Crystals of space group I-42d: transverse speed of sound and elastic constant C44

This table holds calculated values of the transverse speed of sound and elastic constant C44 for 15 crystals of space group I-42d. The calculations were done in UPET 0.3.1 at the PET-OMat-S level. The mean atomic mass is not a calculated result. It follows directly from the chemical formula.

```
crystal,transverse speed of sound (km/s),mean atomic mass (u),C44 (GPa)
GaAgTe2,1.7,108,21.48
Ga2SnTe,1.9,96,24.19
ZnGeSb2,2.0,95,27.26
Zn2TeSe,2.1,84,32.83
MgHgS2,1.9,72,25.98
ZnGeAs2,2.7,72,47.47
Ga2SiSe,2.8,62,43.63
ZnSiAs2,3.1,61,58.06
NaInS2,1.8,50,17.01
ZnGeP2,3.5,50,63.52
Ga2SiS,3.2,50,47.78
ScInN2,3.0,47,65.27
LiInS2,2.3,46,26.01
ZnGeN2,4.0,42,135.16
MgSiP2,3.8,29,51.09
```

Crystals with a higher elastic constant C44 mostly have a higher transverse speed of sound as well, although this is a tendency rather than a strict rule. An exception appears with ScInN2 and MgSiP2. The transverse speed of sound of ScInN2 is lower (3.0 km/s, against 3.8 km/s for MgSiP2), even though ScInN2 has the higher elastic constant C44 (65.27 GPa, against 51.09 GPa).